### Results for crystals of space group I-4: minimum direct gaps

For 18 crystals of space group I-4, the minimum direct gaps were calculated with mBJ in VASP 6.6.1. The results follow. The crystal structures were relaxed beforehand with PBEsol. The mean atomic mass is not a computed result. It follows from the chemical formula.

| crystal | mean atomic mass (u) | minimum direct gap (eV) |
|---|---|---|
| LiZnPTe4 | 87.7 | 1.44 |
| MgCu2SiTe4 | 86.2 | 1.13 |
| GaInCu2Se4 | 78.4 | 0.72 |
| AlGa4As5 | 68.0 | 1.81 |
| ZnCu2SiSe4 | 67.1 | 1.47 |
| CuAuRe2O8 | 63.4 | 0.65 |
| Mg2SiSnAs4 | 61.9 | 1.82 |
| Ga5SbP4 | 59.4 | 2.43 |
| LiLaW2O8 | 53.5 | 4.91 |
| AlGaCdS4 | 48.2 | 3.72 |
| AlGa4P5 | 46.1 | 2.91 |
| LaScNb2O8 | 41.5 | 4.38 |
| LiLaMo2O8 | 38.8 | 4.12 |
| Al5SbP4 | 38.1 | 2.33 |
| ZrTi2SnO8 | 36.1 | 3.63 |
| YNbSi2O8 | 30.5 | 3.51 |
| LiGeBO4 | 22.1 | 7.44 |
| BeSO4 | 17.5 | 10.32 |

The mean atomic mass and the minimum direct gap broadly move in opposite directions across the table. LiLaW2O8 and Al5SbP4 depart from this. LiLaW2O8 has the higher mean atomic mass (53.5 u against 38.1 u), yet its minimum direct gap is larger (4.91 eV against 2.33 eV). The same holds for LaScNb2O8 relative to YNbSi2O8. At 41.5 u, its mean atomic mass is higher than the 30.5 u of YNbSi2O8, yet its minimum direct gap, 4.38 eV, is larger than the 3.51 eV of YNbSi2O8. Of all entries, BeSO4 has the largest minimum direct gap, at 10.32 eV. CuAuRe2O8 has the smallest, at 0.65 eV. Averaged over the 4 crystals that contain copper, the minimum direct gap is 0.99 eV. The remaining crystals average 3.91 eV.